**Films with (11-20) faces that contain arsenic and their calculated mean nearest-neighbour distance, ionisation energy and band gap**

For 11 films with (11-20) faces that contain arsenic, I calculated the mean nearest-neighbour distance, ionisation energy and band gap with PBE, using the unnamed code. The values are collected below.

<table>
<tr><th>crystal</th><th>crystal structure</th><th>film</th><th>mean nearest-neighbour distance (Å)</th><th>ionisation energy (eV)</th><th>band gap (eV)</th></tr>
<tr><td>Al4SbAsP2(11-20)</td><td>R3m</td><td>4.1 Å</td><td>2.37</td><td>5.643</td><td>1.95</td></tr>
<tr><td>Ga3InSb2As2(11-20)</td><td>P3m1</td><td>4.3 Å</td><td>2.51</td><td>5.227</td><td>1.49</td></tr>
<tr><td>In5AsP4(11-20)</td><td>R3m</td><td>8.5 Å</td><td>2.57</td><td>5.167</td><td>1.12</td></tr>
<tr><td>In3AsP2(11-20)</td><td>P3m1</td><td>6.4 Å</td><td>2.58</td><td>5.121</td><td>0.68</td></tr>
<tr><td>Ga2InSbAs2(11-20)</td><td>P3m1</td><td>10.7 Å</td><td>2.54</td><td>4.767</td><td>0.66</td></tr>
<tr><td>GaIn2As3(11-20)</td><td>–</td><td>11 Å, As at the surface</td><td>2.57</td><td>4.875</td><td>0.66</td></tr>
<tr><td>In2AsP(11-20)</td><td>R3m</td><td>6.4 Å</td><td>2.59</td><td>5.061</td><td>0.64</td></tr>
<tr><td>GaIn3As4(11-20)</td><td>R3m</td><td>10.8 Å</td><td>2.59</td><td>4.872</td><td>0.64</td></tr>
<tr><td>Al5As2P3(11-20)</td><td>R3m</td><td>5.9 Å</td><td>2.39</td><td>5.454</td><td>0.37</td></tr>
<tr><td>Al3As2P(11-20)</td><td>P3m1</td><td>6.0 Å</td><td>2.41</td><td>5.415</td><td>0.36</td></tr>
<tr><td>AlInBiAs(11-20)</td><td>R3m</td><td>15.6 Å</td><td>2.60</td><td>4.530</td><td>0.25</td></tr>
</table>

At the upper end of the mean nearest-neighbour distance values is AlInBiAs(11-20) with 2.60 Å. At the lower end is Al4SbAsP2(11-20) with 2.37 Å. There is a general tendency for the ionisation energy to be lower in crystals whose mean nearest-neighbour distance is larger, with some departures. An exception is In3AsP2(11-20): its mean nearest-neighbour distance (2.58 Å) is larger than that of Ga2InSbAs2(11-20) (2.54 Å), yet its ionisation energy (5.121 eV) is higher than that of Ga2InSbAs2(11-20) (4.767 eV).